## Table of electron affinity, mean nearest-neighbour distance and ionisation energy for films with (11-20) faces

The electron affinity, mean nearest-neighbour distance and ionisation energy given here for 19 films with (11-20) faces come from r2SCAN calculations in VASP.

| crystal | crystal structure | film | electron affinity (eV) | mean nearest-neighbour distance (Å) | ionisation energy (eV) |
|---|---|---|---|---|---|
| AlBN2(11-20) | R3m | 4.3 Å | 3.35 | 1.5697 | 5.0 |
| AlBSbN(11-20) | P3m1 | 5.1 Å | 4.33 | 1.7603 | 4.6 |
| PbSbAsO6(11-20) | P312 | 7.8 Å | 4.40 | 1.8889 | 7.5 |
| MgZnO2(11-20) | P-6m2 | 5.2 Å | 3.18 | 1.9621 | 5.0 |
| La2ZnNiO6(11-20) | R-3 | 8.2 Å | 5.57 | 1.9721 | 6.3 |
| AlGaAsN(11-20) | R3m | 7.1 Å | 4.46 | 2.0011 | 5.2 |
| Al2InBP4(11-20) | P3m1 | 3.8 Å | 3.76 | 2.1656 | 5.3 |
| MgBeHgS3(11-20) | P3m1 | 3.9 Å | 3.31 | 2.2020 | 6.2 |
| AlGa3InP5(11-20) | R3m | 3.9 Å | 3.63 | 2.3031 | 5.9 |
| MgCdSeS(11-20) | P3m1 | 4.2 Å | 3.37 | 2.4296 | 6.6 |
| GaAlAs2(11-20) | R3m | 6.1 Å | 4.87 | 2.4376 | 5.5 |
| AlCdAsSe(11-20) | R3m | 6.2 Å | 4.24 | 2.4499 | 5.6 |
| Al2In3As3P2(11-20) | R3m | 8.3 Å | 3.89 | 2.4517 | 5.5 |
| AlInAs2(11-20) | P3m1 | 8.3 Å | 3.73 | 2.4816 | 5.5 |
| Al2SbAs(11-20) | R3m | 8.4 Å | 4.11 | 2.4938 | 5.3 |
| MgSe(11-20) | wurtzite | 6.3 Å | 2.90 | 2.5120 | 6.3 |
| Al3BiSbAs(11-20) | P3m1 | 8.6 Å | 3.99 | 2.5666 | 5.0 |
| K2PtSi2(11-20) | P-3m1 | 8.6 Å | 3.56 | 2.6387 | 3.6 |
| Pb2TeS(11-20) | R-3m | 10.9 Å | 4.13 | 2.9137 | 4.6 |

No clear link between ionisation energy and mean nearest-neighbour distance appears here. The ionisation energy ranges from 3.6 eV for K2PtSi2(11-20) to 7.5 eV for PbSbAsO6(11-20).